### Band gaps for a set of crystals of space group Cm that contain nitrogen

Calculations with WC in GPAW 26.7.0 supply the band gaps of 9 crystals of space group Cm that contain nitrogen, and these values make up the table below. The geometries were not optimized anew: they had been relaxed beforehand with r2SCAN. The mean atomic mass is given for reference. It is determined by the formula rather than by the calculations.

```
crystal      band gap (eV)  mean atomic mass (u)
Al3InN4               2.22                 31.47
Ta3NbN4O4             1.98                 62.98
Zr3Hf3SN6O2           1.25                 63.82
Sc3Al2InN6            1.16                 32.31
Ga3InN4               0.99                 47.50
TaNb3As2N2            0.00                 79.69
WMoP3N                0.00                 64.45
TaNbN2                0.00                 75.47
In2AsN                0.00                 79.64
```

The mean atomic mass and the band gap tend to move in opposite directions: where the mean atomic mass is higher, the band gap is mostly smaller. The tendency does not hold in every case. Compare Ta3NbN4O4 and Sc3Al2InN6: the former has the higher mean atomic mass (62.98 u against 32.31 u), but its band gap is larger (1.98 eV against 1.16 eV). Consider, too, Zr3Hf3SN6O2 and Ga3InN4. Here Zr3Hf3SN6O2 has the higher mean atomic mass, 63.82 u against 47.50 u, while its band gap of 1.25 eV is larger than that of Ga3InN4 (0.99 eV).